Computed volume per atom and density of crystals of space group I4/mmm

For 6 crystals of space group I4/mmm, the table gives volume per atom and density. The values come from r2SCAN+D3(BJ) calculations run in the unnamed code.

| crystal | volume per atom (Å³) | density (g/cm³) |
|---|---|---|
| Ca2SiO4 | 10.45 | 3.910 |
| NbF4 | 13.13 | 4.271 |
| Sr2SiO4 | 11.86 | 5.348 |
| Ga | 17.44 | 6.637 |
| Ga7In | 18.61 | 6.724 |
| In | 25.65 | 7.434 |

As a rule, the entries with a larger volume per atom are also those with a higher density. NbF4 and Sr2SiO4 go against this: NbF4 has the larger volume per atom of the two (13.13 Å³ against 11.86 Å³), yet its density is lower, 4.271 g/cm³ against 5.348 g/cm³. Density is the mean atomic mass divided by the volume per atom. With mass in u and volume in Å³, multiplying by 1.6605 gives g/cm³. At the top of the range in density stands In with 7.434 g/cm³. At the bottom stands Ca2SiO4 with 3.910 g/cm³.